Crystals of two elements, elastic constant C44 and volume per atom from calculation

The elastic constant C44 and volume per atom of 11 crystals of two elements were calculated with PBEsol in VASP and are tabulated below.

```
crystal	C44 (GPa)	volume per atom (Å³)
NiO (R-3m)	104.49	8.7
MnCo3 (Cu3Au type)	221.03	10.1
PdRu3 (Cu3Au type)	213.05	13.6
Gd2O3 (P-3m1)	78.52	13.9
AlPd3 (Cu3Au type)	96.58	14.2
NbSi2 (P6_222)	138.20	14.4
ZrIr3 (Cu3Au type)	220.57	15.2
Ti3Hg (Cu3Au type)	68.03	16.9
Si7Sn (P3m1)	40.69	21.6
CdTe2 (Pa-3)	18.50	30.1
SrMg (CsCl type)	20.90	35.3
```

Among these crystals the elastic constant C44 is highest for MnCo3 (221.03 GPa) and lowest for CdTe2 (18.50 GPa). Volume per atom and elastic constant C44 tend to move in opposite directions, a larger volume per atom mostly going with a lower elastic constant C44.

The tendency does not hold for ZrIr3 and NiO: the volume per atom of ZrIr3 is larger (15.2 Å³ against 8.7 Å³), while its elastic constant C44 is higher (220.57 GPa against 104.49 GPa). A second deviation occurs between NbSi2 and Gd2O3, where the larger volume per atom belongs to NbSi2 (14.4 Å³ against 13.9 Å³) but the elastic constant C44 of NbSi2, 138.20 GPa, is higher than that of Gd2O3, 78.52 GPa.